The following table collects calculated Poisson's ratio, longitudinal speed of sound and bulk modulus for 8 crystals that contain titanium. We obtain them with AM05 in SIESTA 5.4.2.

```
crystal	structure	Poisson's ratio	longitudinal speed of sound (km/s)	bulk modulus (GPa)
TiC	rock salt	0.210	10.304	272
TiSiO4	Cmmm	0.260	10.272	253
TiSiO4	I-4m2	0.309	9.311	210
TiSiO4	F-43m	0.396	8.921	115
TiO	Pm-3m	0.381	7.911	224
Ti2Ni	antifluorite	0.472	5.243	137
TiSnO3	P4mm	0.269	4.732	70
TiHgN2	P3m1	0.395	4.665	136
```

As a rule, the bulk modulus is higher where the longitudinal speed of sound is higher. TiSiO4 (F-43m) runs against this tendency: its longitudinal speed of sound is higher than that of Ti2Ni (8.921 km/s against 5.243 km/s), yet its bulk modulus is lower (115 GPa against 137 GPa). Of all entries, TiC has the highest bulk modulus, at 272 GPa, and TiSnO3 the lowest bulk modulus, at 70 GPa.